The table below lists the band gap, ionisation energy and electron affinity of 15 single layers, all calculated with PBE0@PBE in GPAW. All calculations start from structures relaxed earlier with PBE.

| crystal | band gap (eV) | ionisation energy (eV) | electron affinity (eV) |
|---|---|---|---|
| CaBr2 | 7.3 | 8.89 | 1.61 |
| MgPbO2 | 4.0 | 5.63 | 1.62 |
| Ge4TeSe3 | 2.1 | 4.86 | 2.80 |
| Ge6Te5S | 2.0 | 4.86 | 2.88 |
| Al3Se2S | 3.4 | 6.82 | 3.39 |
| CdBr2 | 5.1 | 8.54 | 3.45 |
| Bi3SbTe6 | 1.8 | 5.91 | 4.07 |
| HfPtSe4 | 2.2 | 6.27 | 4.10 |
| Ga3SbTe6 | 1.3 | 5.44 | 4.18 |
| Hf3TeSe5 | 1.9 | 6.06 | 4.21 |
| MgSbSe3 | 2.6 | 6.93 | 4.38 |
| Hf2Se3S | 2.1 | 6.51 | 4.39 |
| Bi2TeSe2 | 2.2 | 6.66 | 4.44 |
| ZnGeCl6 | 4.7 | 9.21 | 4.54 |
| Sn2SeS3 | 2.7 | 7.41 | 4.75 |

As a rule, though not without exceptions, a crystal with a larger band gap in this table also has a higher ionisation energy. Compare MgPbO2 with Bi2TeSe2: the band gap is larger for MgPbO2 (4.0 eV against 2.2 eV), while the ionisation energy is lower (5.63 eV against 6.66 eV).